The mean nearest-neighbour distance, work function, density of states near the Fermi level and surface energy of films with (110) faces as calculated

Using CP2K with PBE, the mean nearest-neighbour distance, work function, density of states near the Fermi level and surface energy were calculated for 6 films with (110) faces, and the table below presents them side by side.

```json
[
  {"crystal": "Sn(110)", "crystal structure": "I4_1/amd", "film": "10.5 Å", "mean nearest-neighbour distance (Å)": 3.0296, "work function (eV)": 4.22, "DOS within 0.2 eV of the Fermi level (states/eV per atom)": 0.560, "surface energy (J/m²)": 0.450},
  {"crystal": "Al4Ni(110)", "crystal structure": "I4/m", "film": "17.3 Å", "mean nearest-neighbour distance (Å)": 2.5527, "work function (eV)": 4.30, "DOS within 0.2 eV of the Fermi level (states/eV per atom)": 0.489, "surface energy (J/m²)": 0.773},
  {"crystal": "TiV2W(110)", "crystal structure": "Heusler", "film": "4.3 Å", "mean nearest-neighbour distance (Å)": 2.4902, "work function (eV)": 4.38, "DOS within 0.2 eV of the Fermi level (states/eV per atom)": 1.736, "surface energy (J/m²)": 2.345},
  {"crystal": "TiRu2W(110)", "crystal structure": "P4/mmm", "film": "8.4 Å", "mean nearest-neighbour distance (Å)": 2.6103, "work function (eV)": 4.60, "DOS within 0.2 eV of the Fermi level (states/eV per atom)": 0.918, "surface energy (J/m²)": 2.396},
  {"crystal": "Ta(110)", "crystal structure": "bcc", "film": "13.9 Å", "mean nearest-neighbour distance (Å)": 2.8116, "work function (eV)": 4.92, "DOS within 0.2 eV of the Fermi level (states/eV per atom)": 1.276, "surface energy (J/m²)": 2.440},
  {"crystal": "TiN(110)", "crystal structure": "rock salt", "film": "6.0 Å", "mean nearest-neighbour distance (Å)": 2.0133, "work function (eV)": 3.29, "DOS within 0.2 eV of the Fermi level (states/eV per atom)": 0.520, "surface energy (J/m²)": 2.716}
]
```

Ta(110) stands out with a work function of 4.92 eV, the largest in the table, while the work function of TiN(110), at 3.29 eV, is the smallest. On the whole, the density of states near the Fermi level and the work function rise together: where the density of states near the Fermi level is higher, the work function is mostly larger too, with some exceptions. Sn(110) and Al4Ni(110) run against this tendency. Sn(110) has the higher density of states near the Fermi level (0.560 states/eV per atom against 0.489 states/eV per atom), while its work function of 4.22 eV is smaller than the 4.30 eV of Al4Ni(110).